Table of surface energy and work function for films with (110) faces

For 16 films with (110) faces, surface energy and work function were calculated with r2SCAN+D3(BJ) using the unnamed plane-wave code and are tabulated below.

| crystal | crystal structure | film | surface energy (J/m²) | work function (eV) |
|---|---|---|---|---|
| Hf2InPt2Sb(110) | I-42d | 6.7 Å | 2.125 | 4.36 |
| HfCd(110) | P4/nmm | 6.4 Å | 1.839 | 3.80 |
| TiSi2(110) | Fddd | 6.2 Å | 2.507 | 4.89 |
| InAu3Sb2(110) | I4/mmm | 8.4 Å | 0.647 | 4.38 |
| Zr4AgAu(110) | P4/mmm | 6.9 Å | 2.124 | 3.76 |
| AuO(110) | P2_1/c | 7.8 Å | 1.381 | 6.44 |
| TiAlCu2(110) | Heusler | 4.2 Å | 2.313 | 4.37 |
| TaC(110) | rock salt | 4.7 Å | 4.061 | 4.14 |
| TiMoN(110) | I4_1md | 5.9 Å | 3.358 | 3.47 |
| Ti4Al5Ag(110) | P4/mmm | 6.0 Å | 2.033 | 4.18 |
| LiAl(110) | Fd-3m | 20.2 Å | 0.988 | 4.11 |
| IrO2(110) | I4_1/amd | 6.8 Å | 2.017 | 5.81 |
| LiAg(110) | CsCl type | 4.4 Å | 0.922 | 3.29 |
| AgSe(110) | zinc blende | 6.3 Å | 0.525 | 5.93 |
| Hf2AlPt2Sb(110) | I-42d | 8.8 Å | 2.224 | 4.11 |
| LaSe(110) | rock salt | 12.8 Å | 1.135 | 2.25 |

The work function is largest for AuO(110) (6.44 eV) and smallest for LaSe(110) (2.25 eV). The surface energy does not follow the work function in any clear way here. For Hf2InPt2Sb(110) the work function is 4.36 eV and the surface energy 2.125 J/m², for InAu3Sb2(110) they are 4.38 eV and 0.647 J/m². Similar work function, clearly different surface energy.